### Crystals of three elements: Poisson's ratio, elastic constant C11 and bulk modulus

Here are 10 crystals of three elements with their Poisson's ratio, elastic constant C11 and bulk modulus. These values come from MACE-MPA-0 calculations run in MACE.

```
crystal           Poisson's ratio  C11 (GPa)  bulk modulus (GPa)
Mg3Sb2P4 (P-43m)             0.37       65.3                48.5
Al5SbAs4 (R3m)               0.31      123.2                74.5
In4Ni3Pt (R3)                0.38      142.2               104.8
Li2ZrN2 (P-3m1)              0.20      330.9               144.8
Zr2CuOs (P4/mmm)             0.35      222.7               155.1
Ti2CO (R-3m)                 0.27      391.3               212.8
Fe2Co3Pt3 (P4mm)             0.31      306.9               219.2
AlFe2W (Heusler)             0.31      334.0               240.4
Ti3Nb2N5 (R-3m)              0.28      466.6               276.0
CoRu2W (P4/mmm)              0.29      496.3               312.0
```

In this set, In4Ni3Pt has the highest Poisson's ratio, 0.38, and Li2ZrN2 the lowest, 0.20. There is a general tendency for the elastic constant C11 to be lower when the Poisson's ratio is higher, but it is a tendency, not a strict rule. For CoRu2W and Li2ZrN2, the Poisson's ratio is 0.29 and 0.20, and the elastic constant C11 is 496.3 GPa and 330.9 GPa. Here the crystal with the higher Poisson's ratio has the higher elastic constant C11, against the tendency.